## The gap between filled and empty levels, maximum shift of a host atom and maximum atomic spin moment of point defects in crystals that contain bromine

The table covers 8 point defects in crystals that contain bromine. Its columns give the gap between filled and empty levels, maximum shift of a host atom and maximum atomic spin moment, as calculated with PBE+D3(BJ) in the unnamed code.

```
crystal,crystal structure,defect,gap between filled and empty levels (eV),max. shift of a host atom (Å),max. spin moment of an atom (μB)
Te6Br2O11,Cmcm,"O interstitial, cell of 39 atoms",0.960,0.16,1.26
Nb2Br5Cl3,Cm,"Nb vacancy, cell of 29 atoms",0.519,0.88,0.45
ZrHfBr8,P2,"Br interstitial, cell of 31 atoms",0.503,0.81,0.33
CdBr2,R-3m,"Br interstitial, cell of 37 atoms",0.488,1.95,0.36
VBrCl,Cm,"Br vacancy, cell of 35 atoms",0.353,0.15,2.42
HfBrN,Pmmn,"Br vacancy, cell of 23 atoms",0.095,0.11,0.06
Ta2Br5Cl3,Cm,"Br vacancy (site 2 of 3), cell of 29 atoms",0.047,0.51,0.21
BeBr2,Ibam,"F interstitial, cell of 31 atoms",0.000,0.94,0.12
```

The maximum atomic spin moment ranges from 0.06 μB for the Br vacancy in HfBrN to 2.42 μB for the Br vacancy in VBrCl. The maximum atomic spin moment and the gap between filled and empty levels tend to rise together. A larger maximum atomic spin moment usually goes with a larger gap between filled and empty levels. The Br vacancy in VBrCl goes against this tendency when set beside the Nb vacancy in Nb2Br5Cl3. Its maximum atomic spin moment is larger (2.42 μB against 0.45 μB). Its gap between filled and empty levels is smaller (0.353 eV against 0.519 eV).